Below are band gaps of 13 crystals that contain sulfur, calculated with DD-r2SCANH using the unnamed code. Relaxation was done separately, with HSE06. Only the mean atomic mass is not a calculated value. It follows from the formula.

```
crystal              mean atomic mass (u)  band gap (eV)
Ba2HfSe2S2 (I4/mmm)                  96.5          1.803
CdS (zinc blende)                    72.2          2.600
Zn2HgS3 (P1)                         71.3          1.869
AgGaS2 (P3m1)                        60.4          1.927
AgGaS2 (I-42d)                       60.4          2.612
WMoS6 (P4/n)                         59.0          2.019
Al2GaAg3S6 (P31m)                    53.3          2.709
AlAgS2 (P3m1)                        49.7          3.228
InCu2BS4 (I-4)                       47.6          2.510
ZnGeS3 (R-3)                         46.8          2.194
Mg2CdS3 (Cc)                         42.9          4.504
LiAgB2S4 (I-4)                       33.1          3.393
MgS (zinc blende)                    28.2          5.691
```

MgS tops the table in band gap with 5.691 eV, while Ba2HfSe2S2 sits at the bottom with 1.803 eV. Crystals with a larger band gap mostly have a lower mean atomic mass.

CdS breaks the pattern relative to WMoS6, with a larger band gap (2.600 eV vs 2.019 eV) but a higher mean atomic mass (72.2 u vs 59.0 u). AgGaS2 (I-42d) and ZnGeS3 also break the trend: AgGaS2 (I-42d) has the larger band gap (2.612 eV against 2.194 eV), yet its mean atomic mass is higher (60.4 u against 46.8 u).